Calculated values only: densities of states near the Fermi level of 17 crystals of two elements, obtained with FLEUR at the LDA level. The crystal structures were relaxed beforehand with PBE+D3(BJ). Mean atomic mass follows from the chemical formula alone and is given for comparison.

```
crystal,mean atomic mass (u),DOS within 0.2 eV of the Fermi level (states/eV per atom)
InN (rock salt),64,0.02
GaTe (P6_3/mmc),99,0.02
CdO (rock salt),64,0.05
In3Te4 (R-3m),122,0.25
IrP4 (Immm),63,0.28
PtP2 (P-3m1),86,0.35
Bi3Se4 (R-3m),135,0.40
MoN (NiAs type),55,0.46
Ca2O (R-3m),32,0.52
ZnBi2 (I4/mmm),161,0.56
CdBi2 (I4/mmm),177,0.58
HgBr (I4_1/amd),140,0.64
NbTe2 (CdI2 type),116,0.66
NbO2 (P6_3/mmc),42,0.77
TaO2 (P6_3/mmc),71,0.90
RuS2 (P6_3/mmc),55,0.95
LaBr2 (P6_3/mmc),100,1.46
```

Here the density of states near the Fermi level gives no useful hint about the mean atomic mass.